This section reports the surface energy and mean nearest-neighbour distance of 10 films that contain oxygen. The values were calculated with LAMMPS 22 Jul 2025, using rigid-ion Morse.

| crystal | crystal structure | film | surface energy (J/m²) | mean nearest-neighbour distance (Å) |
|---|---|---|---|---|
| Gd2O3(0001) | R-3c | 5.0 Å | 1.220 | 2.1511 |
| SiGeO4(010) | Cmmm | 6.1 Å | 1.679 | 1.7436 |
| GeO2(100) | rutile | 9.0 Å | 2.099 | 1.8176 |
| MgZn4O5(100) | C2/m | 17.4 Å | 2.730 | 2.0212 |
| MgZnO2(11-20) | R3m | 9.8 Å | 1.278 | 1.9361 |
| Ba2Sn3O8(110) | C2/m | 11.4 Å | 1.109 | 2.1030 |
| Mg2ZnO3(001) | I4/mmm | 12.7 Å | 1.100 | 2.0989 |
| SrMgO2(001) | Pnma | 11.4 Å | 1.153 | 2.0973 |
| Al2O3(0001) | R-3c | 4.4 Å | 2.807 | 1.6910 |
| SnO2(001) | Pa-3 | 10.2 Å | 2.296 | 2.0155 |

The smallest mean nearest-neighbour distance was calculated for Al2O3(0001), 1.6910 Å, whereas Gd2O3(0001) reaches the largest mean nearest-neighbour distance in the set, 2.1511 Å. In general, the mean nearest-neighbour distance is smaller where the surface energy is higher. Compare MgZn4O5(100) and SiGeO4(010): the surface energy is higher for MgZn4O5(100) (2.730 J/m² against 1.679 J/m²), whereas the mean nearest-neighbour distance of MgZn4O5(100) is larger (2.0212 Å against 1.7436 Å). This does not follow the tendency.